### Table of effective electron mass and volume per atom for crystals that contain sulfur

This table holds calculated values for 7 crystals that contain sulfur. It gives their effective electron mass and volume per atom. BLYP+D3 in SIESTA was used. The column for mean atomic mass follows directly from each formula.

```
crystal,structure,mean atomic mass (u),electron mass (mₑ),volume per atom (Å³)
Cd6TeS5,Cm,80,0.10,27.097
Cd6SeS5,Cm,76,0.12,26.232
MgS,P6_3mc,28,0.26,23.011
Mg2Zn2SeS3,P3m1,44,0.20,22.306
ZnS,P6_3mc,49,0.17,19.641
Mg3ZnS4,Cmmm,33,0.26,17.983
Mg3ZnS2O2,Cmmm,29,0.32,14.353
```

The mean atomic mass and the effective electron mass tend to move in opposite directions. A higher mean atomic mass mostly goes with a smaller effective electron mass. Compare Mg3ZnS2O2 and MgS. Mg3ZnS2O2 has a higher mean atomic mass, 29 u against 28 u. Yet its effective electron mass is larger, 0.32 mₑ against 0.26 mₑ. Split the table into the 4 crystals that contain magnesium and the rest. The mean effective electron mass is 0.26 mₑ for the first group and 0.13 mₑ for the second.